Results for crystals that contain indium: volume per atom and formation energy

This table holds calculated volume per atom and formation energy for 9 crystals that contain indium, obtained with revPBE+D3(BJ) in CP2K 2026.2. The mean atomic mass followed directly from the chemical formula.

```
crystal             volume per atom (Å³)  mean atomic mass (u)  formation energy (eV/atom)
In6Te2C3S (Cm)                    23.368                  84.4                       0.422
GaIn6Sb2As5 (R3m)                 29.318                  98.3                      −0.081
Ga4InSb3P2 (R3m)                  26.140                  82.1                      −0.141
AlGaIn4As2P4 (Cm)                 24.309                  69.1                      −0.242
GaInP2 (Cm)                       22.546                  61.6                      −0.285
Al3In2As3P2 (Imm2)                23.368                  59.7                      −0.305
InPbTe2 (P4/mmm)                  31.342                 144.3                      −0.305
Al2InAsP2 (P3m1)                  22.245                  50.9                      −0.334
AlGa3In2P6 (Cm)                   21.628                  54.3                      −0.343
```

For formation energy, the extremes were In6Te2C3S at 0.422 eV/atom and AlGa3In2P6 at −0.343 eV/atom. Where the mean atomic mass was higher, the formation energy was usually higher too. One exception was InPbTe2: its mean atomic mass was higher than that of Ga4InSb3P2 (144.3 u against 82.1 u), yet its formation energy was lower (−0.305 eV/atom against −0.141 eV/atom). Taken as a group, the 6 crystals that contain phosphorus averaged −0.275 eV/atom in formation energy, the remaining ones 0.012 eV/atom.